## Calculated Young's modulus and formation energy across crystals of three elements

The table lists the Young's modulus and formation energy of 8 crystals of three elements, which we calculate with PET-OMat-S in UPET 0.3.1.

| crystal | structure | Young's modulus (GPa) | formation energy (eV/atom) |
|---|---|---|---|
| SrRhGe3 | I4mm | 74 | -0.58 |
| GaIn3As4 | Amm2 | 68 | -0.24 |
| Ta3P2C | R32 | 275 | -0.54 |
| GaAgSe2 | I-42d | 49 | -0.45 |
| TaRu2W | Pmmm | 205 | -0.06 |
| CoAgSn2 | Pmn2_1 | 43 | 0.09 |
| Mg4VN4 | P-43m | 189 | -0.39 |
| Si4GeSn3 | Fmm2 | 86 | 0.14 |

The formation energy ranges from -0.58 eV/atom for SrRhGe3 to 0.14 eV/atom for Si4GeSn3. Sorting by the Young's modulus leaves the formation energy without any clear pattern.